### Density of states near the Fermi level and maximum atomic spin moment of crystals of two elements

We calculated the density of states near the Fermi level and maximum atomic spin moment of 7 crystals of two elements. The method was LDA, and the program was GPAW 26.7.0. We did not relax the structures again. They had been relaxed with PBE before. The mean atomic mass comes from the formula alone, not from the calculations.

```
crystal            DOS within 0.2 eV of the Fermi level (states/eV per atom)  mean atomic mass (u)  max. spin moment of an atom (μB)
FeNi (CsCl type)                                                       1.695                    57                             2.665
Co4N (Pm-3m)                                                           1.421                    50                             1.868
MnFe (CsCl type)                                                       1.202                    55                             1.688
Co7W (Pmm2)                                                            1.101                    75                             1.621
CrSi (P2_13)                                                           1.094                    40                             0.000
Co2Pd (CdI2 type)                                                      0.919                    75                             1.779
FeGe (P6/mmm)                                                          0.864                    64                             1.302
```

Crystals with a larger maximum atomic spin moment mostly have a higher density of states near the Fermi level as well. There are exceptions. Among the departures from this tendency is Co2Pd. Its maximum atomic spin moment of 1.779 μB exceeds the 1.621 μB of Co7W, whereas its density of states near the Fermi level (0.919 states/eV per atom) is lower than the 1.101 states/eV per atom found for Co7W. FeNi has the largest maximum atomic spin moment in the table, 2.665 μB. CrSi has the smallest, 0.000 μB.